The table lists the maximum atomic spin moment and formation energy of 10 crystals of space group Pm-3m that contain oxygen, calculated with PBE in VASP 6.6.1. The mean atomic mass is not a calculated result but follows directly from the chemical formula.

| crystal | max. spin moment of an atom (μB) | mean atomic mass (u) | formation energy (eV/atom) |
|---|---|---|---|
| FeNi3O4 | 3.817 | 37.0 | -0.61 |
| Eu3FeO | 6.520 | 105.5 | -0.77 |
| SrCo3O4 | 2.578 | 41.1 | -0.78 |
| Fe3NiO4 | 3.683 | 36.3 | -0.79 |
| MnCd3O4 | 4.466 | 57.0 | -1.05 |
| Eu3GaO | 6.593 | 108.3 | -1.34 |
| Eu3InO | 6.589 | 117.3 | -1.39 |
| Ba3EuO4 | 6.594 | 78.5 | -2.49 |
| BaEu3O4 | 6.585 | 82.2 | -2.65 |
| SrEu3O4 | 6.575 | 75.9 | -2.79 |

For most crystals in the table, a higher mean atomic mass is accompanied by a larger maximum atomic spin moment. One deviation is found for Eu3FeO and Ba3EuO4. The mean atomic mass is 105.5 u for Eu3FeO and 78.5 u for Ba3EuO4, while the maximum atomic spin moment is 6.520 μB and 6.594 μB, so the maximum atomic spin moment of Eu3FeO is smaller despite its higher mean atomic mass. The largest maximum atomic spin moment in the table is found for Ba3EuO4 (6.594 μB), the smallest for SrCo3O4 (2.578 μB). Of the crystals listed, 6 contain europium. Their mean maximum atomic spin moment is 6.576 μB, against 3.636 μB for the remaining entries.